Crystals that contain bismuth compared by density of states near the Fermi level, volume per atom and density

Take 15 crystals that contain bismuth. Their density of states near the Fermi level, volume per atom and density were worked out with PBEsol in GPAW 26.7.0, and that is what the table shows. The mean atomic mass is just the formula worked out, not something the calculations produce.

```
crystal        structure  DOS within 0.2 eV of the Fermi level (states/eV per atom)  volume per atom (Å³)  mean atomic mass (u)  density (g/cm³)
BaHgBi             P-6m2                                                       0.89                  35.0                 182.3             8.66
InAuBi      half-Heusler                                                       0.60                  26.0                 173.6            11.10
PdBi           NiAs type                                                       0.48                  22.1                 157.7            11.86
Sn5Bi3               R3m                                                       0.48                  29.5                 152.6             8.59
BiSb6               C2/m                                                       0.51                  29.2                 134.2             7.63
CuAg5Bi2              Pm                                                       0.32                  19.1                 127.6            11.07
In2CoNiBi2           R3m                                                       0.69                  20.9                 127.5            10.13
AuBiS2              Amm2                                                       0.21                  21.3                 117.5             9.18
Ni2SnBi            P-6m2                                                       0.54                  17.6                 111.3            10.47
LiAg2Bi          Heusler                                                       0.17                  19.7                 107.9             9.10
MgNiBi      half-Heusler                                                       0.48                  19.6                  97.3             8.25
Li3Zn2Bi2           C2/m                                                       0.25                  19.7                  81.4             6.85
TiPb2BiO6          Fm-3m                                                       0.20                  13.9                  76.7             9.13
TiSn2BiO6          Fm-3m                                                       0.20                  13.8                  59.0             7.10
Na2CuBiF6         P4/mmm                                                       0.11                  17.5                  43.2             4.11
```

If you run down the column, BaHgBi has the largest volume per atom at 35.0 Å³, and TiSn2BiO6 has the smallest at 13.8 Å³. Looking across the table, a higher mean atomic mass tends to come with a larger volume per atom. An exception is Ni2SnBi: its mean atomic mass is higher than that of Li3Zn2Bi2 (111.3 u against 81.4 u), yet its volume per atom is smaller (17.6 Å³ against 19.7 Å³).